The table below gives change in volume per atom and substitution energy for 13 point defects in crystals that contain carbon. All values were obtained from r2SCAN calculations carried out in VASP.

```
crystal     crystal structure                      defect  change in volume (%)  substitution energy (eV)
GeSiC2                  P-4m2  As-doped, cell of 32 atoms                 4.626                      3.50
SiCO4                  I4_1md  As-doped, cell of 24 atoms                 4.525                      7.76
NbAlWC                 P6_3mc  Cd-doped, cell of 32 atoms                 1.395                      1.09
Al4SeC2S                  I-4  Sb-doped, cell of 64 atoms                 0.996                      3.89
MoSiC2                   P3m1  Al-doped, cell of 32 atoms                 0.968                      0.47
Si5SnC6                    Cm  Ge-doped, cell of 36 atoms                 0.740                      1.14
ZrNbC2                   R-3m  Ta-doped, cell of 28 atoms                -0.080                     -0.17
Si5C3                   P-43m  Mn-doped, cell of 32 atoms                -0.546                      2.47
NbSiC2                 P6_3mc   N-doped, cell of 32 atoms                -0.609                     -1.01
WSiC2                     R3m   N-doped, cell of 28 atoms                -0.682                     -1.71
Sr2Sc2As2C              P-6m2   N-doped, cell of 28 atoms                -0.777                     -2.66
TaNbC                    P3m1   V-doped, cell of 27 atoms                -1.143                      0.38
LiC                      Immm   N-doped, cell of 32 atoms                -1.531                     -0.37
```

The substitution energy and the change in volume per atom broadly rise together: a higher substitution energy usually goes with a larger change in volume per atom. Compared with Al-doped MoSiC2, Mn-doped Si5C3 has a higher substitution energy (2.47 eV versus 0.47 eV) but a change in volume per atom that is smaller (-0.546 % versus 0.968 %), contrary to the general tendency. One more departure from the trend concerns V-doped TaNbC and N-doped NbSiC2, where the crystal with the higher substitution energy, V-doped TaNbC at 0.38 eV against -1.01 eV, does not have the expected change in volume per atom: its value of -1.143 % is smaller than the -0.609 % found for N-doped NbSiC2. Of all entries, As-doped SiCO4 shows the highest substitution energy and N-doped Sr2Sc2As2C the lowest, at 7.76 eV and -2.66 eV respectively.

All defects considered here are neutral. Their energies refer to atoms exchanged with the pure elements.